**Computed formation energy, density of states near the Fermi level and maximum atomic spin moment of crystals of space group I-42m that contain tellurium**

The table lists the formation energy, density of states near the Fermi level and maximum atomic spin moment of 6 crystals of space group I-42m that contain tellurium, calculated at the PBEsol level with GPAW 26.7.0. The mean atomic mass listed in the table is derived from the composition rather than from the calculations.

```
crystal,formation energy (eV/atom),mean atomic mass (u),DOS within 0.2 eV of the Fermi level (states/eV per atom),max. spin moment of an atom (μB)
Tl2NiSnTe4,-0.08,137,0.809,0.29
ZrTl2NiTe4,-0.27,134,0.893,0.56
FeAg2GeTe4,0.22,107,0.791,2.65
InFe2AgTe4,0.04,106,0.883,2.72
MnCu2SnTe4,-0.06,101,0.283,3.81
MnAg2GeTe4,0.18,107,0.379,3.85
```

Crystals with a larger maximum atomic spin moment tend to have a lower mean atomic mass. One departure from the trend concerns MnAg2GeTe4 and InFe2AgTe4: the maximum atomic spin moment of MnAg2GeTe4 is larger (3.85 μB versus 2.72 μB), yet its mean atomic mass (107 u) is higher than that of InFe2AgTe4 (106 u). The largest maximum atomic spin moment in the table, 3.85 μB, belongs to MnAg2GeTe4, and the smallest, 0.29 μB, to Tl2NiSnTe4. For the 3 entries that contain silver, the mean maximum atomic spin moment amounts to 3.07 μB, as against 1.55 μB for the rest.